The table below lists the density and volume per atom of 11 crystals that contain oxygen, calculated at the SevenNet-l3i5+D3(BJ) level with SevenNet. The mean atomic mass given in the table follows from the composition alone and does not depend on the calculations.

| crystal | structure | mean atomic mass (u) | density (g/cm³) | volume per atom (Å³) |
|---|---|---|---|---|
| MgO | zinc blende | 20.2 | 2.789 | 12.0 |
| Al2SiGeO7 | Cm | 24.2 | 3.818 | 10.5 |
| Mg3ZnSi2Ge2O12 | P1 | 26.6 | 4.133 | 10.7 |
| Si3SnO8 | Cmmm | 27.6 | 5.145 | 8.9 |
| V2Mo2O11 | R-3m | 31.3 | 3.601 | 14.4 |
| GeO2 | P4_12_12 | 34.9 | 3.971 | 14.6 |
| HfTi3O8 | Cmmm | 37.5 | 5.656 | 11.0 |
| ZrSn3O8 | P2 | 47.9 | 6.458 | 12.3 |
| SrY2SnO6 | R32 | 48.0 | 5.188 | 15.4 |
| Ta2Mo2O11 | R-3m | 48.7 | 5.074 | 15.9 |
| Ag8SO3 | F-43m | 78.6 | 6.429 | 20.3 |

The density is highest for ZrSn3O8 (6.458 g/cm³) and lowest for MgO (2.789 g/cm³). In general, a higher density goes along with a higher mean atomic mass in this set. For HfTi3O8 and Ta2Mo2O11 the tendency does not hold. With 5.656 g/cm³, the density of HfTi3O8 is higher than the 5.074 g/cm³ of Ta2Mo2O11, yet its mean atomic mass, 37.5 u, is lower than 48.7 u. The lower density of Ta2Mo2O11 compared with HfTi3O8, despite its heavier atoms, follows from its larger volume per atom, which is 15.9 Å³ for Ta2Mo2O11 and 11.0 Å³ for HfTi3O8. A similar density, 6.458 g/cm³ for ZrSn3O8 and 6.429 g/cm³ for Ag8SO3, does not imply a similar mean atomic mass: the values are 47.9 u and 78.6 u.